# Density of states near the Fermi level, volume per atom and density of crystals of space group P4/nmm that contain antimony

The table below collects the density of states near the Fermi level, volume per atom and density for 14 crystals of space group P4/nmm that contain antimony, computed with PBEsol in the unnamed plane-wave code. Unlike the other columns, the mean atomic mass follows from the formula alone.

```
crystal    mean atomic mass (u)  DOS within 0.2 eV of the Fermi level (states/eV per atom)  volume per atom (Å³)  density (g/cm³)
Cu2Sb                        83                                                       0.29                15.775             8.73
SmCoSbF                      88                                                       2.64                17.865             8.13
TaSiSb                      110                                                       0.22                17.881            10.24
TiGeSb                       81                                                       0.43                18.332             7.31
NbGeSb                       96                                                       0.26                18.674             8.52
LaCrSbO                      82                                                       0.43                19.908             6.85
LiZnSb                       65                                                       0.08                20.096             5.35
ZrGeSb                       95                                                       0.33                20.566             7.69
LiMgSb                       51                                                       0.18                21.123             4.01
SrCu2Sb2                     92                                                       0.31                21.741             7.00
Sc2Sb                        71                                                       0.88                22.404             5.23
NaZnSb                       70                                                       0.11                23.817             4.88
BaZnPdSb2                   111                                                       0.30                24.383             7.53
YScSb                        85                                                       0.86                24.740             5.72
```

Broadly, crystals with a larger volume per atom have a lower density, though not every pair follows this. One exception is BaZnPdSb2 against LiZnSb: BaZnPdSb2 has the larger volume per atom (24.383 Å³ against 20.096 Å³), yet its density is higher, 7.53 g/cm³ against 5.35 g/cm³.

Even with the larger volume per atom, BaZnPdSb2 comes out denser than LiZnSb. Its atoms are heavier on average (111 u against 65 u), and with density being mean atomic mass over volume per atom, that is what does it. If we look down the volume per atom column, YScSb has the largest volume per atom, 24.740 Å³, while Cu2Sb has the smallest volume per atom, 15.775 Å³.